Here we have 14 point defects in crystals that contain platinum, and for each one the table lists the defect formation energy and density of states near the Fermi level, all calculated with PBE in VASP.

| crystal | crystal structure | defect | defect formation energy (eV) | DOS within 0.4 eV of the Fermi level (states/eV per atom) |
|---|---|---|---|---|
| PtSi | Pnma | Si interstitial, cell of 33 atoms | 6.02 | 0.33 |
| PtIrSi2 | P2_1/m | C interstitial, cell of 33 atoms | 3.62 | 0.20 |
| Al3CuPt | P3m1 | Pt vacancy, cell of 29 atoms | 3.11 | 0.23 |
| MnPt3 | Cu3Au type | Pt-on-Mn antisite, cell of 32 atoms | 2.23 | 0.94 |
| Pd5PtSi3 | Amm2 | Si-on-Pt antisite, cell of 36 atoms | 2.06 | 0.23 |
| MgIn3Pt2 | R3m | Mg vacancy, cell of 23 atoms | 2.05 | 0.42 |
| FeHgPt2 | P4/mmm | Fe vacancy, cell of 31 atoms | 1.59 | 0.65 |
| Ni5Pt3Si8 | Cm | Si vacancy (site 2 of 6), cell of 31 atoms | 1.58 | 0.31 |
| BaSrPt2Sb6 | Amm2 | Pt vacancy (site 1 of 2), cell of 29 atoms | 1.07 | 0.45 |
| GaHg2PtPb2 | R-3m | Pb vacancy, cell of 23 atoms | 0.93 | 0.43 |
| Al4CuPt | I422 | Cu-on-Al antisite, cell of 24 atoms | 0.70 | 0.39 |
| FeCoNiPt | P4/mmm | Pt-on-Fe antisite, cell of 32 atoms | 0.38 | 0.90 |
| Ni2PdPt | Pmmm | Pd-on-Pt antisite, cell of 32 atoms | 0.27 | 1.49 |
| PtRh | P4/mmm | Pt-on-Rh antisite, cell of 32 atoms | 0.06 | 1.65 |

On the whole, density of states near the Fermi level and defect formation energy pull in opposite directions, in the sense that crystals whose density of states near the Fermi level is higher mostly have a lower defect formation energy. Take the Pt-on-Mn antisite in MnPt3 and the Cu-on-Al antisite in Al4CuPt, though. The density of states near the Fermi level of the Pt-on-Mn antisite in MnPt3 is higher, 0.94 states/eV per atom to 0.39 states/eV per atom, but its defect formation energy, at 2.23 eV, is higher than the 0.70 eV of the Cu-on-Al antisite in Al4CuPt. Here we treat the defects as neutral, and the energies assume atoms are exchanged with the pure elements.